The table below lists the minimum direct gaps of 17 crystals that contain silicon, calculated with LDA in Quantum ESPRESSO. All calculations used structures previously relaxed at the PBEsol level. The mean atomic mass column was taken from the formula, not from the calculations.

```
crystal,structure,mean atomic mass (u),minimum direct gap (eV)
HfSi2O6,C222,37,5.031
Si2GeO6,C222,25,4.551
NaSi2N3,Cmc2_1,20,4.323
TiSi2O6,C222,22,4.265
Si3GeO8,Immm,24,3.784
Si2SnO6,C2,30,3.428
SiC,P6_3mc,20,3.085
SnSiO4,P6_3mc,35,2.899
Ge2SiN4,Cc,33,2.724
HfIn2SiO7,Cm,50,2.668
Si2GeN4,Imma,26,1.779
Si5PbN8,Pm,33,1.639
SiGe,P3m1,50,0.691
Si2Sn,Imm2,58,0.582
ZnAu2SiS4,I-4,77,0.525
CdCu2SiTe4,I-42m,97,0.301
Sr2Si,Pnma,68,0.217
```

A larger minimum direct gap mostly went together with a lower mean atomic mass. Against the tendency, HfSi2O6 shows a larger minimum direct gap than SiC (5.031 eV vs. 3.085 eV), while its mean atomic mass is higher (37 u vs. 20 u). The largest minimum direct gap in the table belonged to HfSi2O6, at 5.031 eV, and the smallest to Sr2Si, at 0.217 eV.